**Minimum optical phonon frequency and Young's modulus computed for crystals of space group Pmmm**

For 11 crystals of space group Pmmm, minimum optical phonon frequency and Young's modulus were computed at the PET-OMat-S level with UPET 0.3.1, as listed below.

| crystal | min. optical phonon at Γ (cm⁻¹) | Young's modulus (GPa) |
|---|---|---|
| AlCoNiIr | 131.0 | 198.77 |
| Fe2Ni4PdIr | 112.9 | 236.26 |
| CoCuPdPt | 106.9 | 164.20 |
| TiTaCu2 | 101.5 | 108.55 |
| MnCoPd2 | 98.8 | 163.60 |
| TiTaAl2 | 90.8 | 162.87 |
| HfTiGa4 | 62.0 | 121.64 |
| Mn7Co | 60.1 | 185.58 |
| Sc2ZrAs2Se2 | 30.7 | 102.72 |
| TaVO4 | -85.7 | 209.03 |
| HfTiNb2O8 | -138.0 | 212.79 |

Young's modulus and minimum optical phonon frequency look unrelated across these entries. The minimum optical phonon frequency ranges from -138.0 cm⁻¹ for HfTiNb2O8 to 131.0 cm⁻¹ for AlCoNiIr.

Where the phonon table shows a negative frequency, read it as imaginary. The structure in that form is not stable.